Crystals that contain vanadium: volume per atom, formation energy and Fermi velocity

Below are 8 crystals that contain vanadium with their volume per atom, formation energy and Fermi velocity, each calculated with PW91 using SIESTA 5.4.2.

```
crystal         volume per atom (Å³)  formation energy (eV/atom)  mean Fermi velocity (×10⁵ m/s)
TaVC2 (P4/mmm)                 10.33                     -0.5875                            5.15
Ti2V (P-6m2)                   15.96                      0.0857                            2.07
V3Ga (Cmmm)                    13.96                     -0.0751                            2.82
VAlC2 (R-3m)                    9.37                     -0.0766                            5.12
Hf2V (P-6m2)                   19.51                      0.2143                            2.65
VAl3 (I4/mmm)                  14.83                     -0.2939                            2.12
TiVCN (R3m)                     9.42                     -1.2251                            4.19
Sc2V (P-6m2)                   20.15                      0.2159                            2.69
```

As a rule, a higher Fermi velocity goes with a smaller volume per atom in this table. Sc2V runs against this: its Fermi velocity is higher than that of Ti2V (2.69 ×10⁵ m/s against 2.07 ×10⁵ m/s), but its volume per atom is larger (20.15 Å³ against 15.96 Å³). The Fermi velocity ranges from 2.07 ×10⁵ m/s for Ti2V to 5.15 ×10⁵ m/s for TaVC2. Mean Fermi velocity: 4.82 ×10⁵ m/s for the 3 crystals that contain carbon, 2.47 ×10⁵ m/s for the rest. Because PW91 usually overestimates volumes slightly, the resulting densities are slightly too low.